## Crystals that contain germanium: band gaps

We report the band gaps of 7 crystals that contain germanium. The values were obtained from PBEsol0 calculations in VASP. The crystal structures had been relaxed beforehand with a different method, rev-vdW-DF2. The calculations do not provide the mean atomic mass. It is obtained from the formula of each crystal.

| crystal | structure | mean atomic mass (u) | band gap (eV) |
|---|---|---|---|
| Ge2Sb2Te5 | P-3m1 | 114.1 | 1.1 |
| ScGe2SbTe5 | P3m1 | 105.6 | 1.3 |
| Ge2Sn2Se3S | Pm | 81.5 | 1.6 |
| Sc2Ge2Te5 | P-3m1 | 97.0 | 1.7 |
| Sc2Ge2Se5 | P-3m1 | 70.0 | 1.8 |
| Sc2Ge2S5 | P-3m1 | 43.9 | 2.0 |
| GeSnO2 | Cmc2_1 | 55.8 | 2.9 |

The band gap is largest for GeSnO2 and smallest for Ge2Sb2Te5. On the whole, the band gap and the mean atomic mass move in opposite directions, with a larger band gap mostly matching a lower mean atomic mass. Sc2Ge2Te5 and Ge2Sn2Se3S run against this tendency. Sc2Ge2Te5 has the larger band gap of the two (1.7 eV against 1.6 eV), yet its mean atomic mass is higher (97.0 u against 81.5 u). Averaged over the 3 crystals that contain tellurium, the band gap is 1.4 eV, against 2.1 eV for the rest. Along Sc2Ge2S5 2.0 eV, Sc2Ge2Se5 1.8 eV, Sc2Ge2Te5 1.7 eV, where only one element changes down a group, each step lowers the band gap.